Below are the density and minimum direct gap of 9 crystals of space group Imm2, obtained from PBEsol calculations in VASP.

| crystal | density (g/cm³) | minimum direct gap (eV) |
|---|---|---|
| Zn2HgTe2Se | 6.542 | 0.20 |
| Cd5Te4Se | 5.806 | 0.49 |
| K4HfCO6 | 3.518 | 3.46 |
| LaAl2BiO6 | 7.657 | 3.23 |
| Al3Ga2Sb4As | 4.694 | 0.46 |
| B3AsP2 | 3.839 | 1.69 |
| Si2GeSnO8 | 5.565 | 2.57 |
| Sn2Pb4Bi2O13 | 8.881 | 1.37 |
| ZrHfTi2O8 | 5.970 | 2.53 |

Ranked by minimum direct gap, the crystals show no orderly sequence in density. At the top of the density scale stands Sn2Pb4Bi2O13 with 8.881 g/cm³, at the bottom K4HfCO6 with 3.518 g/cm³.